## Table of outward shift of the neighbours, maximum shift of a host atom and defect formation energy for point defects in crystals that contain nitrogen

The following 12 point defects in crystals that contain nitrogen are shown with outward shift of the neighbours, maximum shift of a host atom and defect formation energy. The calculations used PBEsol and were run in Quantum ESPRESSO.

| crystal | crystal structure | defect | mean outward shift of neighbours (Å) | max. shift of a host atom (Å) | defect formation energy (eV) |
|---|---|---|---|---|---|
| SiGe5N8 | Pm | N vacancy (site 3 of 8), cell of 27 atoms | −0.09 | 0.1 | 2.728 |
| GaInN2 | R3m | Ga vacancy, cell of 27 atoms | 0.33 | 0.4 | 7.135 |
| Ge3N4 | P6_3/m | N vacancy (site 2 of 2), cell of 27 atoms | −0.09 | 0.1 | 2.934 |
| YSc2N3 | Pmmm | N vacancy (site 1 of 4), cell of 23 atoms | 0.08 | 0.1 | 3.443 |
| Ga2InN3 | P3m1 | Ga-on-N antisite (site 1 of 6), cell of 36 atoms | 0.35 | 0.4 | 5.530 |
| ZrNb3C2N2 | P3m1 | N vacancy (next to 6 Nb), cell of 31 atoms | 0.01 | 0.1 | 2.251 |
| Ti4CN3 | P4/mmm | N vacancy (site 2 of 2), cell of 31 atoms | 0.08 | 0.1 | 2.835 |
| WN | wurtzite | N vacancy, cell of 35 atoms | −0.11 | 0.2 | 1.242 |
| Sc3InN4 | R-3m | N vacancy (next to 3 In and 3 Sc), cell of 31 atoms | 0.03 | 0.1 | 2.070 |
| Si5GeN8 | I-4 | Ge-on-Si antisite (site 2 of 2), cell of 28 atoms | 0.09 | 0.1 | 2.284 |
| Ti5CN4 | C2/m | Ti vacancy (next to 6 N), cell of 29 atoms | 0.08 | 0.1 | 3.999 |
| Sc5GaN6 | P-6m2 | Sc vacancy (site 3 of 3), cell of 35 atoms | 0.14 | 0.2 | 10.182 |

Crystals with a larger outward shift of the neighbours mostly have a higher defect formation energy too. The Ge-on-Si antisite in Si5GeN8 and the N vacancy in Ge3N4 go against this. The outward shift of the neighbours of the Ge-on-Si antisite in Si5GeN8 is larger, 0.09 Å against −0.09 Å. Yet its defect formation energy is lower, 2.284 eV against 2.934 eV. The table can be split by whether the crystals contain gallium. The 3 that do have a mean defect formation energy of 7.616 eV. The others have a mean of 2.643 eV. Of these crystals, the Sc vacancy in Sc5GaN6 has the highest defect formation energy, at 10.182 eV. The N vacancy in WN has the lowest defect formation energy, at 1.242 eV. The defects are neutral. Their energies are for atoms exchanged with the pure elements.